### Crystals of space group Cmmm that contain oxygen: density, net spin moment per atom and lattice parameter a

Listed below are 10 crystals of space group Cmmm that contain oxygen with their density, net spin moment per atom and lattice parameter a, each worked out in SIESTA with WC.

| crystal | density (g/cm³) | net moment per atom (μB) | a (Å) |
|---|---|---|---|
| VWO4 | 7.882 | 0.31 | 6.5947 |
| NbVO4 | 5.314 | 0.30 | 6.5748 |
| Zr2VWO8 | 6.356 | 0.25 | 6.6726 |
| Hf2VWO8 | 8.517 | 0.25 | 6.6611 |
| Ti2VWO8 | 6.019 | 0.23 | 6.5057 |
| TiTaO4 | 7.312 | 0.11 | 6.6067 |
| Ti3VO8 | 4.369 | 0.08 | 6.4589 |
| Ti3NbO8 | 5.337 | 0.08 | 6.8099 |
| VW3O8 | 9.379 | 0.08 | 6.7791 |
| La3TiAl2O9 | 6.504 | 0.06 | 5.4139 |

We looked for a connection between the net spin moment per atom and the lattice parameter a in these data, but there is no clear one.